Screening results: mean nearest-neighbour distance, density and band gap for crystals that contain potassium

We ran LDA calculations in Quantum ESPRESSO for 13 crystals that contain potassium. The table gives the resulting mean nearest-neighbour distance, density and band gap for each of them.

```
crystal           mean nearest-neighbour distance (Å)  density (g/cm³)  band gap (eV)
KCu2BN2 (I4/mmm)                               1.8255            5.120            0.4
KLi4NbO5 (P-1)                                 1.9495            3.531            4.1
K2NbSbO6 (Fm-3m)                               2.1325            5.254            2.6
KYO2 (R-3m)                                    2.3825            4.392            3.9
KCu4S3 (P4/mmm)                                2.3941            5.064            0.0
KMo3S3 (P6_3/m)                                2.5635            5.135            0.0
KNbSe3 (R3m)                                   2.6119            4.803            0.0
KMo3Se3 (P6_3/m)                               2.6959            6.285            0.0
KMo3Te3 (P6_3/m)                               2.8187            6.806            0.0
KAu5 (P6/mmm)                                  2.8266           14.115            0.0
K5SeCl3 (P-62m)                                2.9721            1.742            0.6
KYTe2 (R-3m)                                   3.1265            4.863            1.0
KLaTe2 (R-3m)                                  3.2426            5.002            1.4
```

In this table, the mean nearest-neighbour distance and the band gap show no clear relation to each other. KLaTe2 stands out with the largest mean nearest-neighbour distance in the table (3.2426 Å), and KCu2BN2 has the smallest mean nearest-neighbour distance (1.8255 Å).

A clean group trend shows up in KMo3S3 2.5635 Å, KMo3Se3 2.6959 Å, KMo3Te3 2.8187 Å. As one element moves down its group, the mean nearest-neighbour distance goes up each time. The mean nearest-neighbour distance hardly separates KYO2 from KCu4S3 (2.3825 Å against 2.3941 Å), while the band gap does, at 3.9 eV and 0.0 eV.